The minimum direct gaps listed here for 11 crystals of space group P3m1 are calculated values (PBEsol, FLEUR). Before the property calculations, each structure was relaxed with PBE. The mean atomic mass is taken from the formula, not computed.

| crystal | minimum direct gap (eV) | mean atomic mass (u) |
|---|---|---|
| Y3Al3Ga2N8 | 1.82 | 37.4 |
| ZnBeO2 | 2.08 | 26.6 |
| K2Pb2SbP | 0.28 | 107.6 |
| MgCdS2 | 1.78 | 50.2 |
| MgHgTeSe | 0.17 | 107.9 |
| AlBPN | 1.21 | 20.7 |
| SiGe2 | 0.50 | 57.8 |
| MgCdSe2 | 1.18 | 73.7 |
| MgCdTe2 | 1.14 | 98.0 |
| Al2InAs3 | 0.58 | 65.6 |
| Al2AsP | 1.79 | 40.0 |

In this table, a higher mean atomic mass usually comes with a smaller minimum direct gap. An exception: Y3Al3Ga2N8 has a higher mean atomic mass than AlBPN (37.4 u against 20.7 u), yet its minimum direct gap is larger (1.82 eV against 1.21 eV). Compared with SiGe2, MgCdSe2 too combines a higher mean atomic mass (73.7 u against 57.8 u) with a larger minimum direct gap (1.18 eV against 0.50 eV). The series MgCdS2 1.78 eV, MgCdSe2 1.18 eV, MgCdTe2 1.14 eV shows the minimum direct gap decreasing steadily as the changing element moves down its group.